For 20 sulfur-doped crystals that contain phosphorus I ran SevenNet-0 calculations in SevenNet. The table gives the resulting change in volume per atom and distance to the site's neighbours.

```
crystal       crystal structure                                                              defect  change in volume (%)  mean distance to neighbours (Å)
Ga3In3As4P2                  Pm                                           S-doped, cell of 24 atoms                   0.2                            2.568
Mn6Ni16P7                 Fm-3m                                           S-doped, cell of 29 atoms                   0.2                            2.228
Al5BP2N4                   P3m1                                           S-doped, cell of 48 atoms                  −0.3                            2.012
Al4SbAsP2                   R3m                                           S-doped, cell of 32 atoms                   0.0                            2.444
Al3AsP2                      Cm                                           S-doped, cell of 24 atoms                  −1.6                            2.398
AlInSbP                   P-4m2                                           S-doped, cell of 32 atoms                  −0.4                            2.430
MgPt5P                   P4/mmm                                           S-doped, cell of 28 atoms                   0.2                            2.502
ZnPt5P                   P4/mmm                                           S-doped, cell of 28 atoms                   0.2                            2.499
Ga2AsP                      R3m                                           S-doped, cell of 32 atoms                  −0.7                            2.461
GaIn5As5P                  P3m1                                           S-doped, cell of 36 atoms                  −0.2                            2.650
WP                       I4_1md                                           S-doped, cell of 36 atoms                   1.5                            2.538
In3As2P                    P3m1                                           S-doped, cell of 24 atoms                   0.7                            2.670
B6P                        R-3m                                           S-doped, cell of 28 atoms                   0.5                            1.874
Al4GaInAs2P4                 C2                                           S-doped, cell of 36 atoms                  −0.7                            2.472
Al4Ga2As3P3                  Pm                                           S-doped, cell of 24 atoms                  −1.1                            2.438
Sr2ZnP2                    Ibam                                           S-doped, cell of 30 atoms                  −0.1                            2.850
BP                  zinc blende                                           S-doped, cell of 54 atoms                   0.0                            1.962
Al2PN                      C222  S-doped, +0.8% biaxial strain in the (110) plane, cell of 32 atoms                  −0.3                            2.358
In3AsP2                   I-4m2                                           S-doped, cell of 30 atoms                  −0.5                            2.638
Sn4As3P                   Pm-3m                                           S-doped, cell of 32 atoms                  −0.3                            2.879
```

- S-doped Sn4As3P has the largest distance to the site's neighbours in the table, 2.879 Å. S-doped B6P has the smallest, 1.874 Å.
- In this table the distance to the site's neighbours does not follow the change in volume per atom in any clear way.
- Averaged over the 3 crystals that contain boron, the distance to the site's neighbours is 1.949 Å. For the others it is 2.531 Å.